The table below lists the product of resistivity and mean free path, Fermi velocity and Drude plasma energy of 8 crystals of the CsCl type, which I calculated with PBE in FLEUR.

```
crystal  resistivity × mean free path (×10⁻¹⁶ Ω m²)  mean Fermi velocity (×10⁵ m/s)  Drude plasma energy (eV)
AlIr                                         22.980                             4.4                     4.362
OsSi                                         15.144                             8.7                     6.242
LuHg                                         12.146                             5.3                     5.128
LuAu                                         11.766                             7.1                     5.764
YZn                                          10.898                             3.1                     4.151
CuPd                                          9.394                             3.7                     5.696
WMo                                           7.306                             6.2                     7.361
TaMo                                          6.924                             7.5                     7.873
```

- Crystals with a higher Drude plasma energy mostly had a higher Fermi velocity as well.
- CuPd and AlIr did not fit this. The Drude plasma energy of CuPd was higher (5.696 eV against 4.362 eV), but its Fermi velocity was lower, 3.7 ×10⁵ m/s against 4.4 ×10⁵ m/s.
- In terms of Fermi velocity, OsSi was at the top with 8.7 ×10⁵ m/s and YZn at the bottom with 3.1 ×10⁵ m/s.
- LuAu and CuPd had nearly the same Drude plasma energy (5.764 eV and 5.696 eV) but clearly different Fermi velocity: 7.1 ×10⁵ m/s against 3.7 ×10⁵ m/s.